Calculations with PET-OMAD-S in UPET gave the density and mean nearest-neighbour distance of the 9 crystals of space group I4/mmm listed here. The mean atomic mass comes straight from the formula. It is not an output of the calculations.

```
crystal   density (g/cm³)  mean atomic mass (u)  mean nearest-neighbour distance (Å)
AgPt3               18.79                173.28                               2.7807
BeAu2               15.98                134.32                               2.4934
YGa2Pt2             11.67                123.70                               2.5919
Ag2Te                7.98                114.45                               2.8577
Nb4C3                7.83                 58.24                               2.1630
ZnCd2N2              7.35                 63.64                               2.0556
BaRu2P2              6.92                 80.28                               2.5223
LaCu2Si2             6.48                 64.43                               2.5485
Ta2O5                5.57                 63.13                               1.9079
```

A rough rule holds in this set. A larger mean nearest-neighbour distance tends to come with a higher mean atomic mass. Treat it as a tendency only. Not every pair follows the trend. For Ag2Te the mean nearest-neighbour distance is 2.8577 Å and the mean atomic mass is 114.45 u. For BeAu2 they are 2.4934 Å and 134.32 u. So Ag2Te has the larger mean nearest-neighbour distance, but its mean atomic mass is lower. BeAu2 and BaRu2P2 have nearly equal mean nearest-neighbour distance, 2.4934 Å and 2.5223 Å. Yet for BeAu2 the mean atomic mass is 134.32 u, and for BaRu2P2 it is 80.28 u. For Ag2Te the mean nearest-neighbour distance is 2.8577 Å. No crystal in the table goes above that. For Ta2O5 it is 1.9079 Å, and none goes below.